Calculations with SevenNet-0 in SevenNet provided the maximum shift of a host atom and defect formation energy of 17 point defects in crystals that contain nickel, which are summarized in the table below.

| crystal | crystal structure | defect | max. shift of a host atom (Å) | defect formation energy (eV) |
|---|---|---|---|---|
| Ni2Pd | CdI2 type | Ni-on-Pd antisite, cell of 27 atoms | 0.03 | -0.174 |
| NiSb | NiAs type | Ni vacancy, cell of 47 atoms | 0.07 | -0.153 |
| Ni2B | I4/mcm | Ni vacancy, cell of 23 atoms | 0.21 | 0.682 |
| Al3NiRh2 | P-3m1 | Ni-on-Rh antisite, cell of 36 atoms | 0.09 | 0.970 |
| Co3NiSi4 | R3 | Ni vacancy, cell of 31 atoms | 0.10 | 0.993 |
| FeNi | WC type | Fe vacancy, cell of 35 atoms | 0.03 | 1.089 |
| NiAs2 | Pa-3 | Ni vacancy, cell of 23 atoms | 0.24 | 1.172 |
| Al2NiRu | P4/mmm | Ni vacancy, −3% biaxial strain in the (001) plane, cell of 31 atoms | 0.04 | 1.187 |
| MnInNi2 | Heusler | In vacancy, cell of 31 atoms | 0.26 | 1.420 |
| CaAl2Ni3 | P6/mmm | Ni vacancy, cell of 35 atoms | 0.12 | 1.426 |
| NiSb2 | Pnnm | Sb interstitial, cell of 25 atoms | 2.23 | 1.481 |
| Y2AlGaNi8 | Cmmm | Al-on-Y antisite, cell of 36 atoms | 0.31 | 1.520 |
| NiIr2Si6 | I4/mmm | Ni vacancy, cell of 35 atoms | 0.22 | 1.665 |
| NiPtSi2 | Pmc2_1 | Si-on-Ni antisite, cell of 32 atoms | 0.28 | 1.940 |
| Co5NiS8 | F-43m | Ni-on-S antisite (next to 3 Co and 1 Ni), cell of 28 atoms | 0.32 | 1.992 |
| Hf4Ni4Si3Ge | P-43m | Ge interstitial, cell of 25 atoms | 0.22 | 2.023 |
| Ni | fcc | Ni interstitial, cell of 28 atoms | 0.28 | 4.741 |

The defect formation energy and the maximum shift of a host atom tend to rise together: a higher defect formation energy usually comes with a larger maximum shift of a host atom. Not every pair follows the rule. For the Ni vacancy in Al2NiRu the defect formation energy is 1.187 eV and for the Ni vacancy in Ni2B it is 0.682 eV, yet the maximum shift of a host atom of the Ni vacancy in Al2NiRu (0.04 Å) is smaller than that of the Ni vacancy in Ni2B (0.21 Å).